# Calculated minimum direct gap and electron affinity: films with (010) faces that contain oxygen

The table below lists the minimum direct gap and electron affinity of 15 films with (010) faces that contain oxygen, calculated with PBE in VASP. Note the two steps: the structures were relaxed with PBEsol, and the properties were calculated afterwards with a different method.

| crystal | crystal structure | film | minimum direct gap (eV) | electron affinity (eV) |
|---|---|---|---|---|
| BaSr4O5(010) | Immm | 10.4 Å | 2.3 | 1.122 |
| Y2HfSiO7(010) | Cm | 13.8 Å | 4.0 | 1.683 |
| HfO2(010) | P2_1/c | 7.8 Å | 1.8 | 1.894 |
| AlHO2(010) | Pnma | 7.1 Å | 3.9 | 2.588 |
| SbPO4(010) | P2_1/m | 18.2 Å | 3.8 | 3.115 |
| YNbO4(010) | C2/c | 10.9 Å | 3.4 | 3.659 |
| Si2N2O(010) | Cmc2_1 | 5.5 Å | 2.8 | 3.706 |
| HfTiO4(010) | P2_12_12 | 5.1 Å | 3.0 | 3.722 |
| Ta2O5(010) | Cmmm | 19.5 Å | 2.0 | 4.603 |
| Ge2N2O(010) | Cmc2_1 | 8.7 Å | 1.7 | 4.873 |
| Hf3SiO8(010) | Cmmm | 9.9 Å | 2.2 | 4.895 |
| V2O5(010) | Pmmn | 11.5 Å | 1.6 | 5.398 |
| SnSiO4(010) | Cmmm | 16.1 Å | 1.6 | 5.600 |
| Au2O3(010) | Fdd2 | 9.6 Å | 0.3 | 6.257 |
| GeSnO4(010) | Cmmm | 13.1 Å | 1.1 | 6.406 |

The electron affinity ranges from 1.122 eV for BaSr4O5(010) to 6.406 eV for GeSnO4(010). The minimum direct gap and the electron affinity tend to move in opposite directions in this table, although not every pair of crystals follows the pattern. Not every pair fits. Take HfTiO4(010) (minimum direct gap 3.0 eV, electron affinity 3.722 eV) and HfO2(010) (minimum direct gap 1.8 eV, electron affinity 1.894 eV): HfTiO4(010) has the larger minimum direct gap, yet its electron affinity is larger. Comparing SbPO4(010) with BaSr4O5(010) gives another case of this kind. Of the two, SbPO4(010) has the larger minimum direct gap (3.8 eV, compared with 2.3 eV), yet its electron affinity (3.115 eV) is larger than that of BaSr4O5(010) (1.122 eV).